Table of band gaps for crystals that contain calcium

For 14 crystals that contain calcium, the table gives the band gaps as calculated with PBE+D3(BJ) in GPAW. The column of mean atomic mass follows from the chemical formula and was not calculated. The band gaps obtained with PBE+D3(BJ) are typically smaller than those found by measurement. Calculations of this kind do not show whether all of these crystals can be made, and some of them exist only on paper.

| crystal | mean atomic mass (u) | band gap (eV) |
|---|---|---|
| CaSi2 (P6/mmm) | 32.1 | 0.00 |
| CaAgAs (P6_3/mmc) | 74.3 | 0.00 |
| Ca2N (R-3m) | 31.4 | 0.00 |
| CaZnAsI (P3m1) | 76.8 | 0.00 |
| CaNiPI (R3m) | 64.2 | 0.00 |
| CaMg2Sb2 (P-3m1) | 66.4 | 0.75 |
| CaAsTe3 (R-3) | 99.6 | 0.82 |
| CaZnSn2O4 (P4mm) | 50.9 | 1.55 |
| CaZnSn2O4 (I4mm) | 50.9 | 1.59 |
| CaPb3I8 (P-3m1) | 139.7 | 2.62 |
| CaCdBr4 (P2/m) | 78.7 | 3.02 |
| CaGeF4 (P4/nmm) | 31.4 | 4.20 |
| CaBr2 (rutile) | 66.6 | 4.36 |
| CaBr2 (CdI2 type) | 66.6 | 4.40 |

The 3 crystals that contain bromine have a mean band gap of 3.93 eV, the others one of 1.05 eV. Between band gap and mean atomic mass, the values in the table reveal no clear connection.